We ran PBEsol calculations in the unnamed plane-wave code for 17 crystals of space group P6_3/mmc. The table gives the resulting width of the top valence band and shortest interatomic distance for each of them.

| crystal | top valence band width (eV) | shortest distance (Å) |
|---|---|---|
| K3Sb | 0.3 | 3.473 |
| PbS | 2.0 | 2.858 |
| MoTe2 | 1.2 | 2.688 |
| BaF2 | 0.7 | 2.516 |
| WSe2 | 1.6 | 2.511 |
| GaSe | 2.4 | 2.412 |
| WS2 | 2.0 | 2.389 |
| MoS2 | 1.9 | 2.380 |
| GaS | 2.2 | 2.315 |
| MgO | 1.3 | 2.017 |
| Al3BC | 2.1 | 2.004 |
| AlN | 2.7 | 1.906 |
| CoAgO2 | 0.8 | 1.904 |
| LuAlO3 | 0.7 | 1.828 |
| CuScO2 | 0.6 | 1.811 |
| Be3N2 | 1.8 | 1.638 |
| Li2O2 | 1.3 | 1.523 |

In this table, the shortest interatomic distance and the width of the top valence band show no clear relation to each other. Close in shortest interatomic distance (1.906 Å and 1.904 Å), AlN and CoAgO2 still end up well apart in width of the top valence band (2.7 eV and 0.8 eV).